**Calculated effective hole mass and band gap, crystals that contain sulfur**

Below are 14 crystals that contain sulfur with their effective hole mass and band gap. All values are calculated: PBE+U, run in VASP 6.6.1. The structures were relaxed beforehand with PBEsol.

| crystal | structure | hole mass (mₑ) | band gap (eV) |
|---|---|---|---|
| Mg2SeSO8 | Amm2 | 2.165 | 3.639 |
| ZnS | P6_3mc | 0.444 | 2.582 |
| Cd2SeSO8 | Amm2 | 1.587 | 2.323 |
| ZnBe3Se2S2 | R3m | 0.450 | 1.837 |
| CdZnS2 | P3m1 | 0.470 | 1.489 |
| Zn4TeSe2S | Cm | 0.294 | 1.186 |
| CdS | P6_3mc | 0.323 | 1.185 |
| MgPbSeS | P3m1 | 0.601 | 1.072 |
| CdPbSeS | P3m1 | 0.672 | 1.031 |
| W3MoS12 | P4 | 3.859 | 0.899 |
| ZnPbSeS | P3m1 | 0.565 | 0.818 |
| Zn3CdSO3 | Pm | 0.461 | 0.700 |
| Zn3CdS3O | Amm2 | 0.389 | 0.617 |
| HgPbSeS | P3m1 | 0.731 | 0.350 |

Mg2SeSO8 has the largest band gap in the table, 3.639 eV. HgPbSeS has the smallest, 0.350 eV. The effective hole mass and the band gap show no clear connection here. ZnPbSeS 0.818 eV, CdPbSeS 1.031 eV, HgPbSeS 0.350 eV: one element moves down the periodic table, and the band gap goes up and down. Averaged over the 4 crystals that contain lead, the band gap is 0.818 eV. For the others it is 1.646 eV.